Data on crystals of three elements: volume per atom, density and maximum atomic spin moment

For 11 crystals of three elements, the volume per atom, density and maximum atomic spin moment were calculated with PBE using GPAW, and the results are given below. The column of mean atomic mass is derived from the formula alone and involves no calculation.

| crystal | structure | volume per atom (Å³) | mean atomic mass (u) | density (g/cm³) | max. spin moment of an atom (μB) |
|---|---|---|---|---|---|
| CeTeO | P3m1 | 25.4 | 95 | 6.2 | 0.149 |
| VPbO3 | cubic perovskite | 11.9 | 61 | 8.5 | 0.630 |
| KFe2As2 | I4/mmm | 19.9 | 60 | 5.0 | 0.983 |
| TaCrO4 | Cmmm | 11.1 | 49 | 7.4 | 2.666 |
| CrFeS2 | P-3m1 | 14.8 | 43 | 4.8 | 2.870 |
| MnGaNi2 | I4/mmm | 12.2 | 61 | 8.2 | 3.219 |
| MnGaNi2 | Heusler | 12.3 | 61 | 8.2 | 3.313 |
| NaMnAs | P4/nmm | 19.9 | 51 | 4.2 | 3.429 |
| MnCuHg2 | P4/mmm | 17.6 | 130 | 12.3 | 3.695 |
| MnAuSi | half-Heusler | 18.1 | 93 | 8.5 | 3.779 |
| MnCoS2 | R-3m | 14.7 | 44 | 5.0 | 3.911 |

Crystals with a higher mean atomic mass mostly have a higher density as well. CeTeO departs from this pattern relative to VPbO3. Its mean atomic mass is higher, 95 u against 61 u, while its density is lower, 6.2 g/cm³ against 8.5 g/cm³. Although its atoms are heavier, CeTeO is less dense than VPbO3. The reason is the volume per atom: 25.4 Å³ for CeTeO against 11.9 Å³ for VPbO3. Density is mean atomic mass over volume per atom, and here the volume outweighs the mass. Measured volumes are usually slightly smaller than those from PBE, and measured densities slightly higher.